### Crystals of space group P-3m1: formation energy, elastic constant C11, elastic constant C12 and maximum zone-centre phonon frequency without LO shift

This table gives formation energy, elastic constant C11, elastic constant C12 and maximum zone-centre phonon frequency without LO shift for 17 crystals of space group P-3m1. None of these values are measured. They come from PBE calculations carried out in GPAW.

```
crystal,formation energy (eV/atom),C11 (GPa),C12 (GPa),"max. phonon at Γ, no LO shift (cm⁻¹)"
Sr2CaO3,-2.75,165.45,52,453.98
Ca2NF,-1.91,139.28,46,504.45
CuAuSn2,-0.12,100.70,67,197.25
Ca2PbF6,-3.37,104.41,53,373.54
CoCu,0.06,304.29,144,301.92
Ta2VC3,-0.57,575.56,157,664.10
Ge3TeS2,-0.15,114.21,26,235.38
Pb3SeS2,-0.55,87.64,27,219.94
Ni2Ge3,-0.08,136.95,112,190.07
Ge2PbTe3,-0.17,87.40,15,150.49
SiGe,0.04,154.65,41,466.78
Ag3I2Br,-0.31,49.03,30,107.05
Na3ICl2,-1.67,35.45,13,206.29
CaV2As2,-0.60,136.57,78,323.88
Ba2SrO3,-2.52,124.96,46,393.44
Al3NiCu2,-0.35,239.29,96,321.17
Sc2InN3,-1.14,379.18,105,604.64
```

The elastic constant C12 and the elastic constant C11 tend to go together in this table: a higher elastic constant C12 usually comes with a higher elastic constant C11. CuAuSn2 and SiGe go against this trend. CuAuSn2 has the higher elastic constant C12 of the two (67 GPa against 41 GPa), yet its elastic constant C11 (100.70 GPa) is lower than that of SiGe (154.65 GPa). The elastic constant C11 ranges from 35.45 GPa for Na3ICl2 to 575.56 GPa for Ta2VC3.